Values of volume per atom, band gap and density across crystals of three elements

The table below lists the volume per atom, band gap and density of 8 crystals of three elements, all calculated with PBEsol+D3 in SIESTA 5.4.2.

```
crystal  structure  volume per atom (Å³)  band gap (eV)  density (g/cm³)
MgGeN2        R-3m                 9.508           2.18              5.5
NaMgF3        Pnma                11.384           6.76              3.0
AlAgO2       I-42d                12.414           0.66              5.6
Mg4SeO3      Pm-3m                12.537           3.11              3.7
GaAlP2          Cm                20.322           1.56              3.2
MgGeP2       I-42d                21.909           1.34              3.0
Cd4TeS3       P3m1                25.861           0.00              5.4
In3AsP2       C222                26.296           0.37              5.1
```

- There is a rough trend in the table: a larger band gap mostly comes with a smaller volume per atom.
- Take GaAlP2 (band gap 1.56 eV, volume per atom 20.322 Å³) and AlAgO2 (band gap 0.66 eV, volume per atom 12.414 Å³). The first has the larger band gap, but its volume per atom is larger, which goes against the trend.
- The 3 crystals that contain phosphorus have a mean volume per atom of 22.842 Å³. The others average 14.341 Å³.

Expect band gaps from PBEsol+D3 to be smaller than measured ones in most cases.